Calculated mean nearest-neighbour distance and density of states near the Fermi level for single layers

Here are 10 single layers. For each one the table gives the mean nearest-neighbour distance and density of states near the Fermi level. These are calculated values, from rev-vdW-DF2 runs in VASP.

<table>
<tr><th>crystal</th><th>mean nearest-neighbour distance (Å)</th><th>DOS within 0.2 eV of the Fermi level (states/eV per atom)</th></tr>
<tr><td>Ge2C3</td><td>1.806</td><td>0.12</td></tr>
<tr><td>HfPtTeSe3</td><td>2.582</td><td>0.30</td></tr>
<tr><td>In2BiAs</td><td>2.868</td><td>0.31</td></tr>
<tr><td>CoPS3</td><td>2.151</td><td>0.35</td></tr>
<tr><td>TiPbSe3</td><td>2.666</td><td>0.40</td></tr>
<tr><td>MnPSe3</td><td>2.322</td><td>0.41</td></tr>
<tr><td>FeC2S2N2</td><td>1.424</td><td>0.44</td></tr>
<tr><td>Fe2SeS</td><td>2.193</td><td>0.61</td></tr>
<tr><td>TiCdNiTe4</td><td>2.744</td><td>0.80</td></tr>
<tr><td>Ti2Te2C</td><td>2.378</td><td>0.88</td></tr>
</table>

The mean nearest-neighbour distance ranges from 1.424 Å for FeC2S2N2 to 2.868 Å for In2BiAs. Knowing the density of states near the Fermi level of a crystal here does not help to guess its mean nearest-neighbour distance.